The following table covers 8 crystals that contain nickel. The net spin moment per atom and mean nearest-neighbour distance given there were calculated in VASP 6.6.1 with PBEsol.

| crystal | structure | net moment per atom (μB) | mean nearest-neighbour distance (Å) |
|---|---|---|---|
| LaMn2Ni3 | P6/mmm | 1.242 | 2.5302 |
| Mn2NiIr | C2/m | 0.000 | 2.5148 |
| MnZn4Ni3 | P4/mmm | 0.353 | 2.4945 |
| CrFeNi2 | Pmmm | 0.000 | 2.4271 |
| HfCoNiSi2 | P4_2/mmc | 0.070 | 2.3561 |
| Co3NiGe2 | Pm | 0.259 | 2.3510 |
| NiPbBi2O6 | R3 | 0.200 | 2.1156 |
| NiN2O6 | Pa-3 | 0.222 | 1.3465 |

As far as this table shows, the mean nearest-neighbour distance gives no clear indication of the net spin moment per atom. Averaged over the 3 crystals that contain manganese, the net spin moment per atom is 0.532 μB. For the remaining crystals it is 0.150 μB.